# Density, volume per atom, shear modulus and longitudinal speed of sound across crystals that contain bismuth

For 8 crystals that contain bismuth I calculated the density, volume per atom, shear modulus and longitudinal speed of sound with SevenNet-0, using SevenNet, and collected the results below.

| crystal | density (g/cm³) | volume per atom (Å³) | shear modulus (GPa) | longitudinal speed of sound (km/s) |
|---|---|---|---|---|
| Ba2SrCaAg4Bi4 (C2/m) | 7.3 | 31.62 | 13 | 2.632 |
| VMnBi2 (P-3m1) | 9.4 | 23.02 | 20 | 2.961 |
| Bi2O3 (P-3m1) | 9.9 | 15.69 | 23 | 3.789 |
| AlBi3O6 (R3) | 8.6 | 14.45 | 16 | 3.476 |
| Sn2BiSbO7 (Imma) | 7.4 | 13.83 | 65 | 5.715 |
| LaScAlBiO6 (R3) | 6.4 | 13.39 | 45 | 5.350 |
| Li2Pd4BiAsO8 (P4mm) | 6.7 | 13.28 | 20 | 3.529 |
| Al2RuBiO6 (R3) | 7.3 | 10.53 | 60 | 5.548 |

Sn2BiSbO7 has the highest shear modulus in the table at 65 GPa, and Ba2SrCaAg4Bi4 the lowest at 13 GPa. On the whole, longitudinal speed of sound goes up with shear modulus: where the shear modulus is higher, the longitudinal speed of sound tends to be higher too. VMnBi2 and AlBi3O6 go against this. VMnBi2 has the higher shear modulus of the two (20 GPa against 16 GPa), yet its longitudinal speed of sound is lower: 2.961 km/s against 3.476 km/s.